**Calculated band gap and effective electron mass of sheets that contain tungsten**

Calculations with LDA in GPAW 26.7.0 give the band gap and effective electron mass of the 6 sheets that contain tungsten listed in the table below. The geometry of each crystal comes from an earlier relaxation with r2SCAN+D3(BJ), which is a different method from the one used here.

| crystal | form | band gap (eV) | electron mass (mₑ) |
|---|---|---|---|
| WTeSe | 2 layers | 0.8 | 0.36 |
| WS2 | 2 layers | 1.4 | 0.31 |
| WMoSe4 | single layer | 1.5 | 0.44 |
| W3MoTeS7 | single layer | 1.6 | 0.40 |
| W2MoSeS5 | single layer | 1.7 | 0.39 |
| WSeS | single layer | 1.7 | 0.35 |

Taking the 3 crystals that contain molybdenum on their own, we find a mean band gap of 1.6 eV. For the remaining crystals the mean is 1.3 eV. In this set of crystals, knowing the band gap tells us little about the effective electron mass. The two show no clear connection.